## The surface energy and mean nearest-neighbour distance of films that contain molybdenum

The following table lists 7 films that contain molybdenum together with their surface energy and mean nearest-neighbour distance, values that were obtained from EAM calculations carried out in LAMMPS.

```
crystal,crystal structure,film,surface energy (J/m²),mean nearest-neighbour distance (Å)
TaW2Mo2(010),Fmm2,9.1 Å,2.29,2.728
WMo(010),Pmm2,6.7 Å,2.39,2.709
W2Mo3(010),Fmmm,4.4 Å,2.31,2.693
TiMo6(110),C2/m,8.6 Å,2.29,2.685
TiMo5(100),P2/m,10.9 Å,2.59,2.673
WMo3(0001),R-3m,3.6 Å,2.86,2.586
TiFe2Mo(110),P4/mmm,8.3 Å,1.98,2.579
```

Of all the crystals listed, TaW2Mo2(010) shows the largest mean nearest-neighbour distance (2.728 Å), while the smallest mean nearest-neighbour distance belongs to TiFe2Mo(110) (2.579 Å). No clear relation between the surface energy and the mean nearest-neighbour distance emerges from these results.